Below are the maximum gap near the Fermi level and substitution energy of 8 point defects in crystals that contain zinc, obtained from PBE calculations in VASP.

```
crystal     crystal structure                                                              defect  max. gap near the Fermi level (eV)  substitution energy (eV)
ZnSb2O4              P4_2/mbc                                          Al-doped, cell of 28 atoms                               2.205                     -2.71
ZnPt3O6                  Cmmm                                          Co-doped, cell of 40 atoms                               0.555                     -1.17
KZnP                 P6_3/mmc  Ba-doped, −1% biaxial strain in the (0001) plane, cell of 24 atoms                               0.735                     -0.27
ZnCdSeS                  Pmm2                                          Al-doped, cell of 32 atoms                               0.902                      0.15
Zn3CdO4                   R3m                                          Li-doped, cell of 32 atoms                               0.421                      0.45
ZnCd2S3                  P3m1                                          In-doped, cell of 24 atoms                               0.970                      0.87
Zn5Te3Se2                 R3m                                          Ga-doped, cell of 30 atoms                               0.584                      0.98
Zn2Al3InO8                 Cm                                          Au-doped, cell of 28 atoms                               1.264                      4.74
```

Knowing the substitution energy of a crystal in this set says little about its maximum gap near the Fermi level. The lowest substitution energy, -2.71 eV, belongs to Al-doped ZnSb2O4, and the highest, 4.74 eV, to Au-doped Zn2Al3InO8. Energies are for neutral defects, with the pure elements as the source and sink of exchanged atoms.